## Sulfur vacancies in crystals that contain sulfur: gap between filled and empty levels and outward shift of the neighbours

The table below lists the gap between filled and empty levels and outward shift of the neighbours of 10 sulfur vacancies in crystals that contain sulfur, calculated with r2SCAN+D3(BJ) in the unnamed code.

```
crystal     crystal structure                                            defect  gap between filled and empty levels (eV)  mean outward shift of neighbours (Å)
HfSn3S8                    Cm         S vacancy (site 1 of 8), cell of 23 atoms                                      0.00                                  0.03
Mo4Te3Se4S               P3m1                       S vacancy, cell of 47 atoms                                      0.00                                 -0.01
W2MoSeS5                    –  S vacancy (site 3 of 5), sheet, cell of 26 atoms                                      0.98                                 -0.02
WMoS4                      Pm         S vacancy (site 2 of 4), cell of 35 atoms                                      0.60                                 -0.02
WMo3S8                   Pmm2         S vacancy (site 4 of 4), cell of 23 atoms                                      0.25                                 -0.03
Mo4Se5S3                   Cm         S vacancy (site 3 of 3), cell of 23 atoms                                      0.30                                 -0.03
Mo2SBr2                  Cmcm         S vacancy (4-fold site), cell of 29 atoms                                      1.33                                 -0.05
Ga3InS4                  P3m1         S vacancy (site 2 of 4), cell of 31 atoms                                      0.61                                 -0.13
RbInS2                 I4/mcm                       S vacancy, cell of 31 atoms                                      1.83                                 -0.20
GaIn3Se3S                P3m1                       S vacancy, cell of 31 atoms                                      0.62                                 -0.23
```

Start with the extremes: the outward shift of the neighbours is largest for the S vacancy in HfSn3S8, at 0.03 Å, and smallest for the S vacancy in GaIn3Se3S, at -0.23 Å. Crystals with a larger outward shift of the neighbours mostly have a smaller gap between filled and empty levels. The S vacancy in WMo3S8 and the S vacancy in W2MoSeS5 break the rule: the S vacancy in W2MoSeS5 has a larger outward shift of the neighbours (-0.02 Å against -0.03 Å) and still a larger gap between filled and empty levels (0.98 eV against 0.25 eV). The 3 crystals that contain indium have a mean outward shift of the neighbours of -0.19 Å, the others one of -0.02 Å.